For 10 crystals that contain phosphorus, mean nearest-neighbour distance and density were computed with UPET 0.3.1 at the PET-OMat-S level and are collected below.

```
crystal             mean nearest-neighbour distance (Å)  density (g/cm³)
Hf2Si2PCl (P4mm)                                  2.641            7.752
AlGa3Sb3P (Cm)                                    2.539            4.767
GaAlP2 (Pmmn)                                     2.536            3.933
MgHgPBr (R3m)                                     2.526            4.701
Al3Ga2As3P2 (Imm2)                                2.419            3.748
CaSiP2 (I-42d)                                    2.410            2.472
LiPSe2 (Cc)                                       2.390            3.702
Al3Ga4P7 (R3m)                                    2.383            3.277
MgIrP2 (R3m)                                      2.322            5.516
In4PN3 (P3m1)                                     2.232            6.021
```

Across these crystals, density does not follow mean nearest-neighbour distance in any evident way. With 2.641 Å, the mean nearest-neighbour distance of Hf2Si2PCl is the largest in the set. At the other end, In4PN3 has 2.232 Å.